For 6 crystals of space group P1, the minimum direct gap, formation energy and mean nearest-neighbour distance were calculated with r2SCAN+D3(BJ) using VASP, and the results are given below. No calculation is required for the mean atomic mass, which is fixed by the formula.

```
crystal   minimum direct gap (eV)  formation energy (eV/atom)  mean nearest-neighbour distance (Å)  mean atomic mass (u)
P8TeSe11                     1.84                     -0.0398                                 2.29                  62.2
P8Se11S                      2.12                     -0.0822                                 2.26                  57.4
P8Se11O                      2.08                     -0.1761                                 2.19                  56.6
AlIn3Se4                     1.90                     -0.7089                                 2.52                  85.9
In4SeS3                      1.92                     -0.7159                                 2.57                  79.3
AlIn2Se3                     1.40                     -0.7323                                 2.49                  82.3
```

Of all entries, P8Se11S has the largest minimum direct gap, at 2.12 eV, and AlIn2Se3 the smallest, at 1.40 eV. Crystals with a higher mean atomic mass tend to have a smaller minimum direct gap. An exception to this tendency is P8Se11S: its mean atomic mass is higher than that of P8Se11O (57.4 u against 56.6 u), yet its minimum direct gap is larger (2.12 eV against 2.08 eV). The 3 crystals that contain indium have a mean minimum direct gap of 1.74 eV, the remaining ones a mean of 2.01 eV.